### Summary of surface energy, electron affinity and band gap across films with (0001) faces

Below are 12 films with (0001) faces with their surface energy, electron affinity and band gap. All values were calculated with PBEsol in the unnamed code.

| crystal | crystal structure | film | surface energy (J/m²) | electron affinity (eV) | band gap (eV) |
|---|---|---|---|---|---|
| SiO2(0001) | P3_221 | 12.7 Å | 2.38 | 4.60 | 3.774 |
| Ge3N4(0001) | P6_3/m | 4.6 Å | 2.23 | 5.67 | 0.470 |
| Sn3N4(0001) | P6_3/m | 6.9 Å | 1.38 | 5.06 | 0.212 |
| Gd2O3(0001) | P-3m1 | 11.7 Å | 0.87 | 2.85 | 2.966 |
| La2O3(0001) | P-3m1 | 12.1 Å | 0.77 | 1.55 | 3.992 |
| TiZnO3(0001) | R-3 | 18.4 Å | 0.62 | 3.32 | 3.127 |
| Sc2O3(0001) | P-3m1 | 22.2 Å | 0.61 | 3.27 | 3.599 |
| SnO2(0001) | P3_221 | 14.6 Å | 0.56 | 5.81 | 1.590 |
| GeO2(0001) | P3_221 | 11.4 Å | 0.54 | 4.79 | 3.525 |
| Te(0001) | P3_221 | 11.9 Å | 0.33 | 5.05 | 0.204 |
| LiNbO3(0001) | R-3 | 9.5 Å | 0.28 | 2.73 | 4.050 |
| Si3As3N(0001) | P6_3/m | 9.6 Å | 0.11 | 4.08 | 1.198 |

Broadly, the larger the band gap, the smaller the electron affinity, though the rule is not strict. SiO2(0001) goes against this: its band gap is larger than that of Gd2O3(0001) (3.774 eV against 2.966 eV), yet its electron affinity is larger (4.60 eV against 2.85 eV). There's a further case with SnO2(0001) and Te(0001). Of the two, SnO2(0001) has the larger band gap, 1.590 eV compared with 0.204 eV, but its electron affinity of 5.81 eV is larger than the 5.05 eV of Te(0001). LiNbO3(0001) has the largest band gap in the table, at 4.050 eV, and Te(0001) the smallest, at 0.204 eV.